**Table of formation energy and lattice parameter a for crystals of space group R-3m that contain nitrogen**

We calculate the formation energy and lattice parameter a of 8 crystals of space group R-3m that contain nitrogen with r2SCAN+D3(BJ) in the unnamed code, and the table below gives the results. The mean atomic mass does not come from the calculations: it follows from the formula.

```
crystal,formation energy (eV/atom),a (Å),mean atomic mass (u)
Sc4GaN5,-1.8568,3.142,32.0
Li5NCl2,-1.3357,3.587,15.0
Al4GaN5,-1.2684,2.871,24.8
ScInN2,-1.1084,3.247,46.9
Nb5CN4,-1.0941,3.125,53.3
Sr2N,-0.7308,3.814,63.1
CdCN2,-0.0636,3.527,38.1
GaIn4N5,-0.0085,3.221,59.9
```

Sc4GaN5 gives the lowest formation energy we find in this table, −1.8568 eV/atom, while GaIn4N5 gives the highest formation energy, −0.0085 eV/atom. In most cases, a higher formation energy goes with a higher mean atomic mass. The tendency does not hold for CdCN2 and Nb5CN4. Although CdCN2 has the higher formation energy of the two, −0.0636 eV/atom against −1.0941 eV/atom, its mean atomic mass of 38.1 u is lower than the 53.3 u of Nb5CN4.